## Table of maximum atomic spin moments for crystals of three elements

The following table gives maximum atomic spin moments for 7 crystals of three elements, as calculated by Quantum ESPRESSO at the PBEsol level. The mean atomic mass is not a calculated result. It follows from the chemical formula.

| crystal | structure | mean atomic mass (u) | max. spin moment of an atom (μB) |
|---|---|---|---|
| MgFe2O4 | I4_1/amd | 29 | 3.57 |
| FeNiPt2 | P4/mmm | 126 | 3.19 |
| CoNiB | Ima2 | 43 | 0.43 |
| Mg3CoF8 | C2/m | 24 | 2.56 |
| VAlC2 | P3m1 | 25 | 0.22 |
| Ca2OsO4 | Cmce | 48 | 0.34 |
| Fe3TeO6 | R3 | 39 | 3.40 |

The largest value of maximum atomic spin moment belongs to MgFe2O4 (3.57 μB), the smallest to VAlC2 (0.22 μB). Maximum atomic spin moment and mean atomic mass show no clear relation in this table. The 3 crystals that contain iron have a mean maximum atomic spin moment of 3.39 μB. For the others, the mean is 0.89 μB.